### Calculated outward shift of the neighbours and maximum gap near the Fermi level of point defects in crystals that contain antimony

The outward shift of the neighbours and maximum gap near the Fermi level of 7 point defects in crystals that contain antimony were calculated with r2SCAN in the unnamed plane-wave code and are listed below.

| crystal | crystal structure | defect | mean outward shift of neighbours (Å) | max. gap near the Fermi level (eV) |
|---|---|---|---|---|
| NiSbO3 | R3 | Sb vacancy (site 1 of 2), cell of 39 atoms | 0.3 | 1.3 |
| Ga6Sb2AsP3 | C2 | Sb vacancy, cell of 47 atoms | −0.5 | 0.7 |
| Bi4Sb2Te9 | – | Bi-on-Te antisite (next to 3 Bi), sheet, cell of 30 atoms | −0.1 | 0.9 |
| Tl3SbS3 | R3m | Tl vacancy, cell of 27 atoms | 0.1 | 1.9 |
| NaCdSb | Pnma | Na vacancy, cell of 23 atoms | 0.0 | 0.5 |
| Hf2AlPt2Sb | I-42d | Sb-on-Al antisite, cell of 24 atoms | 0.1 | 1.1 |
| PbSb2S3O3 | Cm | O vacancy (site 1 of 2), cell of 26 atoms | 0.1 | 1.2 |

The maximum gap near the Fermi level tends to be larger where the outward shift of the neighbours is larger. The Sb vacancy in NiSbO3 and the Tl vacancy in Tl3SbS3 go against this. The Sb vacancy in NiSbO3 has the larger outward shift of the neighbours (0.3 Å against 0.1 Å), yet its maximum gap near the Fermi level is smaller: 1.3 eV against 1.9 eV. The outward shift of the neighbours is largest for the Sb vacancy in NiSbO3 (0.3 Å) and smallest for the Sb vacancy in Ga6Sb2AsP3 (−0.5 Å).